# The mean nearest-neighbour distance and maximum atomic spin moment of crystals that contain nickel

Listed below are 13 crystals that contain nickel together with their mean nearest-neighbour distance and maximum atomic spin moment, as calculated in the unnamed plane-wave code at the r2SCAN+rVV10 level. The column of mean atomic masses needs no calculation, since it comes straight from the formula.

```
crystal             mean nearest-neighbour distance (Å)  max. spin moment of an atom (μB)  mean atomic mass (u)
PrNi2Sb2 (I4/mmm)                                2.6672                             2.363                 100.4
NiBr2 (R-3m)                                     2.5360                             1.536                  72.8
MnNi4Ge3 (Im-3m)                                 2.5040                             3.848                  63.4
GaNi9Ge2 (P-3m1)                                 2.4852                             0.198                  61.9
GaNi3 (Cu3Au type)                               2.4939                             0.355                  61.5
Co7Ni2 (P-31m)                                   2.4540                             2.003                  58.9
Fe4Co3Ni (Im-3m)                                 2.4499                             3.082                  57.4
Fe7Ni2 (P-31m)                                   2.4835                             2.944                  56.5
Fe7Ni (Fm-3m)                                    2.5539                             2.909                  56.2
In2NiF4 (I4/mmm)                                 2.2218                             1.716                  52.0
NiO (rock salt)                                  2.0878                             1.668                  37.3
NbNiO4 (P2/c)                                    1.8839                             0.885                  35.9
Mg2NiO3 (Immm)                                   2.0838                             1.634                  25.9
```

In this table there is no clear relation between the maximum atomic spin moment and the mean nearest-neighbour distance. The 3 crystals that contain iron have a mean maximum atomic spin moment of 2.978 μB, the others a mean of 1.621 μB.